**Point defects in crystals that contain osmium and their maximum atomic spin moment and density of states near the Fermi level**

Each row of the table is one of 7 point defects in crystals that contain osmium. The columns give the maximum atomic spin moment and density of states near the Fermi level. These are results of PBEsol calculations in VASP 6.6.1.

| crystal | crystal structure | defect | max. spin moment of an atom (μB) | DOS within 0.4 eV of the Fermi level (states/eV per atom) |
|---|---|---|---|---|
| UOs2Si2 | I4/mmm | Bi-doped, cell of 40 atoms | 1.6 | 1.213 |
| Ba2CaOsO6 | Fm-3m | Sr-doped, cell of 40 atoms | 1.1 | 0.423 |
| K2OsBr6 | Fm-3m | K vacancy, cell of 35 atoms | 1.5 | 0.448 |
| YOs2 | P6_3/mmc | Gd-doped, cell of 36 atoms | 6.8 | 0.934 |
| FeOsSb3As | Pm | 8.33% P | 0.4 | 0.416 |
| OsMo3 | Pm-3n | Fe-doped, cell of 32 atoms | 1.9 | 0.959 |
| ZrOs | CsCl type | 25% Co | 1.0 | 0.447 |

Crystals with a larger maximum atomic spin moment mostly have a higher density of states near the Fermi level as well. An exception is Gd-doped YOs2. Its maximum atomic spin moment of 6.8 μB is larger than the 1.6 μB of Bi-doped UOs2Si2. Its density of states near the Fermi level of 0.934 states/eV per atom is lower than the 1.213 states/eV per atom of Bi-doped UOs2Si2.